Crystals that contain platinum and their volume per atom, formation energy and density

We ran PBEsol calculations in VASP on 8 crystals that contain platinum, and what you see in the table are the resulting volume per atom, formation energy and density.

| crystal | volume per atom (Å³) | formation energy (eV/atom) | density (g/cm³) |
|---|---|---|---|
| PtRu3 (Immm) | 14.3 | 0.41 | 14.46 |
| Ag2PtH2 (Immm) | 11.4 | 0.08 | 12.05 |
| MnFe2Ni5Pt2 (P4mm) | 11.9 | -0.02 | 11.90 |
| FeCo6Pt (Cmcm) | 11.2 | 0.00 | 11.24 |
| NbPtSiP (P4/nmm) | 15.0 | -0.48 | 9.63 |
| ZnPtAs2 (R3m) | 21.6 | 0.02 | 7.90 |
| PtSn3Se7S (Cm) | 25.4 | -0.37 | 6.20 |
| AlCuPt2F12 (P-1) | 12.4 | -1.86 | 5.92 |

If you sort by formation energy, you'll see that the density mostly goes up along with it, so a higher formation energy tends to come with a higher density. Not every crystal fits, though. ZnPtAs2 has a formation energy of 0.02 eV/atom against -0.02 eV/atom for MnFe2Ni5Pt2, but its density, at 7.90 g/cm³, is lower than the 11.90 g/cm³ of MnFe2Ni5Pt2. It is worth keeping in mind that some of these crystals exist only on paper. The calculations say nothing about whether each one can actually be made.